A table of longitudinal speeds of sound for crystals that contain lead

To get a feel for how such data can be read, we start from a table of 9 crystals that contain lead. Their longitudinal speeds of sound were calculated with SevenNet-0 in SevenNet 0.13.0. We should keep in mind that the mean atomic mass is fixed by the formula and is therefore not a calculated result.

| crystal | longitudinal speed of sound (km/s) | mean atomic mass (u) |
|---|---|---|
| NbAlPb2O6 (P4/mmm) | 5.865 | 63.03 |
| Nb6GaPb (Pm-3) | 5.005 | 104.29 |
| HfRuPb2O6 (C2/m) | 5.003 | 79.00 |
| BaSrPbF6 (P3m1) | 4.225 | 60.68 |
| Cs2SnPbF6 (P4/mmm) | 3.500 | 70.57 |
| CdPbSeS (R3m) | 3.353 | 107.66 |
| La4Sn3PbO4 (I4mm) | 3.265 | 98.58 |
| La2SnPbO2 (P4mm) | 3.175 | 105.95 |
| Pb2TeSe (R-3m) | 2.963 | 155.24 |

Reading down the column, we find that the longitudinal speed of sound is highest for NbAlPb2O6, at 5.865 km/s, and lowest for Pb2TeSe, at 2.963 km/s. There is a clear inverse trend between the longitudinal speed of sound and the mean atomic mass. On the whole, the crystals with a higher longitudinal speed of sound show a lower mean atomic mass. An exception can be found in Nb6GaPb and Cs2SnPbF6. With 5.005 km/s, Nb6GaPb has a higher longitudinal speed of sound than Cs2SnPbF6 with 3.500 km/s, yet its mean atomic mass (104.29 u) is higher than the mean atomic mass of Cs2SnPbF6 (70.57 u). It can also help to split the table into groups. The 3 crystals that contain tin have a mean longitudinal speed of sound of 3.313 km/s, while the rest have a mean of 4.402 km/s.